## Crystals that contain phosphorus and their calculated bulk modulus and transverse speed of sound

Listed here are 15 crystals that contain phosphorus with their bulk modulus and transverse speed of sound, calculated at the PET-MAD-S 1.6+D3(BJ) level using UPET 0.3.1. The mean atomic mass is fixed by the formula of each crystal and is therefore not a calculated result. Calculations of this kind do not show whether all of these crystals can be made, and some of them exist only on paper.

| crystal | structure | bulk modulus (GPa) | mean atomic mass (u) | transverse speed of sound (km/s) |
|---|---|---|---|---|
| OsP2 | Pnnm | 179.2 | 84 | 4.276 |
| TaNbP2 | Imm2 | 173.3 | 84 | 3.362 |
| RuP2 | Pnnm | 148.5 | 54 | 4.533 |
| Al2PN | R3m | 124.5 | 25 | 4.930 |
| Al2BP2N | P3m1 | 121.1 | 23 | 5.125 |
| Al2B3As2P3 | Cm | 107.0 | 33 | 4.751 |
| Al5InP6 | C222 | 79.2 | 36 | 3.906 |
| AlGa3In2P6 | C2 | 76.2 | 54 | 3.183 |
| Ga3As2P | P3m1 | 70.0 | 65 | 2.961 |
| Al3InSbAsP2 | Pmm2 | 66.2 | 57 | 2.980 |
| In3AsP2 | Cm | 63.9 | 80 | 2.375 |
| Ga3CuAsPTe2 | I2_12_12_1 | 62.0 | 79 | 2.495 |
| Ga2In2Sb2AsP | P1 | 55.8 | 90 | 2.344 |
| Ga2In2Sb3P | C2 | 52.1 | 96 | 2.252 |
| K4AgAuP2 | C2/m | 27.6 | 65 | 1.824 |

Of the crystals in the table, OsP2 has the highest bulk modulus (179.2 GPa) and K4AgAuP2 the lowest (27.6 GPa). As a tendency, the bulk modulus and the transverse speed of sound rise together: the crystals whose bulk modulus is higher are mostly those whose transverse speed of sound is higher. The tendency does not hold for OsP2 and Al2BP2N. The bulk modulus is 179.2 GPa for OsP2 and 121.1 GPa for Al2BP2N, so it is higher for OsP2, whereas the transverse speed of sound of OsP2 (4.276 km/s) is lower than that of Al2BP2N (5.125 km/s). Taking the 6 crystals that contain indium as a group, I obtain a mean bulk modulus of 65.6 GPa, against 112.6 GPa for all other entries.